# Calculated maximum gap near the Fermi level and maximum atomic spin moment for point defects in crystals that contain oxygen

Calculations with HSE06 in VASP 6.6.1 gave the maximum gap near the Fermi level and maximum atomic spin moment of the 11 point defects in crystals that contain oxygen listed here. Before these calculations, the structures had been relaxed with r2SCAN.

```
crystal,crystal structure,defect,max. gap near the Fermi level (eV),max. spin moment of an atom (μB)
SrHfO3,I4/mcm,"Na-doped, cell of 30 atoms",5.3,0.1
MgSiO3,R-3,"Sb-doped, cell of 40 atoms",3.5,0.4
BaCu2O2,I4_1/amd,"Ni-doped, cell of 30 atoms",2.4,1.0
BaTiO3,Amm2,"Ti-on-Ba antisite, cell of 30 atoms",2.6,1.4
GeNi2O4,spinel,"Pd-doped, cell of 28 atoms",2.4,1.7
CaSnO3,R-3,25% Ga,4.4,0.2
Ba6Ni5O15,R32,"Pt-doped, cell of 26 atoms",2.2,1.7
LaTaO4,P2_1/c,"Mo-doped, cell of 24 atoms",1.9,0.8
BiFeO3,R3c,"Na-doped, cell of 40 atoms",1.9,4.1
BaAl2O4,P6_322,"Zn-doped, cell of 42 atoms",4.9,0.2
Ba3Nb2O8,R-3m,"Ge-doped, cell of 26 atoms",5.2,0.5
```

A larger maximum gap near the Fermi level generally went together with a smaller maximum atomic spin moment. One exception was Pd-doped GeNi2O4: its maximum gap near the Fermi level was larger than that of Mo-doped LaTaO4 (2.4 eV against 1.9 eV), yet its maximum atomic spin moment was larger (1.7 μB against 0.8 μB). The comparison of Ge-doped Ba3Nb2O8 with CaSnO3 with 25% Ga gave another exception. Ge-doped Ba3Nb2O8 had the larger maximum gap near the Fermi level, at 5.2 eV against 4.4 eV, and yet its maximum atomic spin moment was larger, at 0.5 μB against 0.2 μB.